This report covers 6 crystals of space group Fm-3m that contain strontium. Their volume per atom and Grüneisen parameter were obtained from PBEsol calculations carried out with Quantum ESPRESSO 7.5.

\begin{tabular}{lrr}
\hline
crystal & volume per atom (Å³) & Grüneisen parameter at 300 K \\
\hline
Sr2FeH6 & 10.973 & 1.3 \\
Ba3Sr & 56.282 & 0.8 \\
Sr2VAlO6 & 10.846 & 1.8 \\
Sr2RuH6 & 11.810 & 1.4 \\
Sr6SnPbO2 & 26.581 & 1.5 \\
BaSr3 & 52.917 & 1.0 \\
\hline
\end{tabular}

In the Grüneisen parameter column the two ends are Sr2VAlO6 and Ba3Sr: Sr2VAlO6 has the largest Grüneisen parameter with 1.8, and Ba3Sr the smallest Grüneisen parameter with 0.8. The volume per atom and the Grüneisen parameter broadly run against each other here. Where the volume per atom is larger, the Grüneisen parameter is mostly smaller. An example that breaks the trend is Sr6SnPbO2, which has a larger volume per atom than Sr2FeH6 (26.581 Å³ and 10.973 Å³) but a Grüneisen parameter that is larger (1.5 and 1.3).